**Computed lattice parameter b, density of states near the Fermi level and lattice parameter a for crystals of space group Ccce**

The table collects the calculated lattice parameter b, density of states near the Fermi level and lattice parameter a of 12 crystals of space group Ccce, obtained with r2SCAN as implemented in VASP 6.6.1. Unlike the other quantities, the mean atomic mass was not calculated but derived from the formula.

```
crystal   b (Å)  DOS within 0.2 eV of the Fermi level (states/eV per atom)  a (Å)  mean atomic mass (u)
PdSb4    12.078                                                      0.597  6.357                   119
AuSn4    11.889                                                      0.395  6.581                   134
PtPb4    12.247                                                      0.392  6.755                   205
NiSn4    11.531                                                      0.379  6.267                   107
In4Au    12.068                                                      0.375  6.429                   131
Mg4Pd    11.359                                                      0.374  6.200                    41
AuGe4    10.757                                                      0.372  6.003                    97
IrSn4    11.658                                                      0.368  6.346                   133
PdSn4    11.572                                                      0.322  6.458                   116
Ag4Bi    15.258                                                      0.301  5.666                   128
Ag4Au    12.948                                                      0.241  5.527                   126
PtSi4     9.906                                                      0.078  5.551                    61
```

Values of the lattice parameter a range from 5.527 Å for Ag4Au to 6.755 Å for PtPb4. In most cases, the lattice parameter a is larger where the density of states near the Fermi level is higher. An exception to this tendency is provided by NiSn4 and PdSn4: NiSn4 has the higher density of states near the Fermi level of the two (0.379 states/eV per atom against 0.322 states/eV per atom), yet its lattice parameter a (6.267 Å) is smaller than that of PdSn4 (6.458 Å). The 4 crystals that contain tin have a mean lattice parameter a of 6.413 Å, compared with 6.061 Å for the remaining crystals.